# Results for crystals that contain tungsten: formation energy and density

For 14 crystals that contain tungsten, the formation energy and density were calculated in SevenNet at the SevenNet-0 level and are listed in the table.

| crystal | structure | formation energy (eV/atom) | density (g/cm³) |
|---|---|---|---|
| TiVWN3 | P3m1 | −0.953 | 9.23 |
| Hf4WC5 | R-3m | −0.810 | 13.18 |
| TaNbWP3 | Amm2 | −0.768 | 9.87 |
| HfVW2N2 | P4mm | −0.699 | 14.13 |
| HfTiW2Si4 | Pm | −0.532 | 9.74 |
| WSi2 | I4/mmm | −0.411 | 9.70 |
| Al2W | P6_222 | −0.201 | 8.50 |
| ZrAlW2C4 | C2/m | −0.171 | 10.02 |
| W4N3 | I4/mmm | −0.116 | 16.34 |
| Re2WMo5 | P-4m2 | −0.115 | 13.55 |
| CoW | Pmma | −0.032 | 15.44 |
| W5Mo | Cmmm | −0.011 | 17.35 |
| Co2NiW3 | P-3m1 | 0.011 | 15.17 |
| CoCuW2 | P4/mmm | 0.228 | 14.66 |

The formation energy and the density tend to rise together: where the formation energy is higher, the density is usually higher. An exception appears with Al2W, whose formation energy of −0.201 eV/atom exceeds that of Hf4WC5 (−0.810 eV/atom). Its density, 8.50 g/cm³, is nevertheless lower than that of Hf4WC5, 13.18 g/cm³.

Likewise, ZrAlW2C4 has a higher formation energy than HfVW2N2 (−0.171 eV/atom against −0.699 eV/atom) but a density that is lower (10.02 g/cm³ against 14.13 g/cm³). W5Mo has the highest density, at 17.35 g/cm³. Al2W has the lowest, at 8.50 g/cm³. The 3 crystals that contain cobalt have a mean density of 15.09 g/cm³, the others one of 11.96 g/cm³.